In the table that follows, 12 point defects in crystals that contain tellurium are listed together with their substitution energy and distance to the site's neighbours, as calculated with r2SCAN+D3(BJ) in VASP.

```
crystal	crystal structure	defect	substitution energy (eV)	mean distance to neighbours (Å)
HfSiTe	P4/nmm	Se-doped, cell of 24 atoms	-0.89	2.7493
GaTe	P6_3/mmc	S-doped, cell of 32 atoms	-0.48	2.4047
TaW3Te2S6	P3m1	I-doped, cell of 36 atoms	-0.35	3.1240
HfTe2	CdI2 type	I-doped, cell of 27 atoms	-0.24	2.9933
Mo2TeSe2S	P3m1	As-doped, cell of 36 atoms	0.31	2.5598
As2Te3	P-1	P-doped, cell of 50 atoms	0.41	2.5718
W4TeSe6S	P3m1	I-doped, cell of 48 atoms	1.16	2.7610
W3MoTe2Se6	Pmm2	Sb-doped, cell of 24 atoms	1.37	2.7528
ZrHfTe2Se2	P-3m1	Nb-doped, cell of 24 atoms	1.52	2.8223
W3MoTe8	Pmm2	Bi-doped, cell of 24 atoms	1.55	2.8603
ZrHfTeSe3	P3m1	Bi-doped, cell of 24 atoms	1.73	3.0452
TaWTeS3	P3m1	Sb-doped, cell of 24 atoms	4.54	2.6283
```

Of all entries, the distance to the site's neighbours of I-doped TaW3Te2S6 is the largest, with 3.1240 Å. The distance to the site's neighbours of S-doped GaTe is the smallest, with 2.4047 Å. For these crystals, knowledge of the distance to the site's neighbours gives no clear indication of the substitution energy.

A nearly equal distance to the site's neighbours is found for Se-doped HfSiTe (2.7493 Å) and Sb-doped W3MoTe2Se6 (2.7528 Å), whereas the substitution energy is -0.89 eV for the former and 1.37 eV for the latter. Averaged over the 4 crystals that contain hafnium, the distance to the site's neighbours amounts to 2.9025 Å. For the rest of the table the corresponding mean is 2.7078 Å.

Energies are given for neutral defects. The pure elements serve as the reservoirs with which atoms are exchanged.